Films that contain manganese: net spin moment per atom and mean nearest-neighbour distance

Calculations with PBEsol, run in GPAW 26.7.0, provide the net spin moment per atom and mean nearest-neighbour distance of the 19 films that contain manganese in the table below.

```
crystal          crystal structure                     film  net moment per atom (μB)  mean nearest-neighbour distance (Å)
MnP(100)                         –    8 Å, P at the surface                      0.82                                2.262
MnAl2Fe(110)                P4/mmm                    6.1 Å                      1.03                                2.472
MnSn2(101)                  I4/mcm                    8.2 Å                      0.76                                2.655
MnAs(100)                     Pnma                   10.8 Å                      1.20                                2.389
MnAlGe(100)                      –   8 Å, Mn at the surface                      0.78                                2.479
MnNi3(111)              Cu3Au type                    6.1 Å                      1.28                                2.455
MnNi2Sn(110)               Heusler                    6.3 Å                      1.10                                2.515
MnGa(110)                   P4/mmm                    3.8 Å                      1.61                                2.611
Mn2AlInGe2(001)                  –  12 Å, In at the surface                      0.53                                2.559
TiMnGa2(110)                  Pmmm                    6.6 Å                      0.59                                2.617
TaMnGe4(100)                  C2/m                    4.1 Å                      0.47                                2.609
MnCd2S3(010)                  Imm2                   12.1 Å                      0.83                                2.407
MnCdSeS(11-20)                 R3m                    7.6 Å                      1.24                                2.469
MnInNi2(110)               Heusler                    8.4 Å                      1.08                                2.493
Mn3Sn(0001)               P6_3/mmc                    6.4 Å                      1.44                                2.534
MnAlAu2(110)               Heusler                    8.9 Å                      1.01                                2.710
NbMnP(010)                    Pnma                    3.6 Å                      0.47                                2.378
MnZnCdTe3(010)                Imm2                    4.4 Å                      0.83                                2.619
MgMnGe(100)                      –   8 Å, Mg at the surface                      0.73                                2.527
```

Knowing the net spin moment per atom of a crystal in this table tells us little about its mean nearest-neighbour distance.